## Calculated volume per atom and density for elemental crystals

For 7 elemental crystals I give here the volume per atom and density. The values come from my own calculations with PBEsol+D3, run in Quantum ESPRESSO.

```
crystal     volume per atom (Å³)  density (g/cm³)
As (Pm-3m)                 19.33             6.44
Sb (Pm-3m)                 28.54             7.08
Nb (fcc)                   17.63             8.75
Bi (R-3m)                  34.01            10.20
Pt (bcc)                   14.87            21.79
Pt (fcc)                   14.71            22.02
Ir (fcc)                   13.82            23.10
```

The density ranges from 6.44 g/cm³ for As to 23.10 g/cm³ for Ir. I see a general tendency for the volume per atom to be smaller in crystals whose density is higher. The tendency does not hold for Bi and As: with 10.20 g/cm³ the density of Bi is higher than the 6.44 g/cm³ of As, while the volume per atom of Bi, 34.01 Å³, is larger than that of As, 19.33 Å³. I attribute the higher density of Bi entirely to atomic mass. Its atoms average 209 u, while those of As average 75 u, so Bi is denser even with more volume per atom.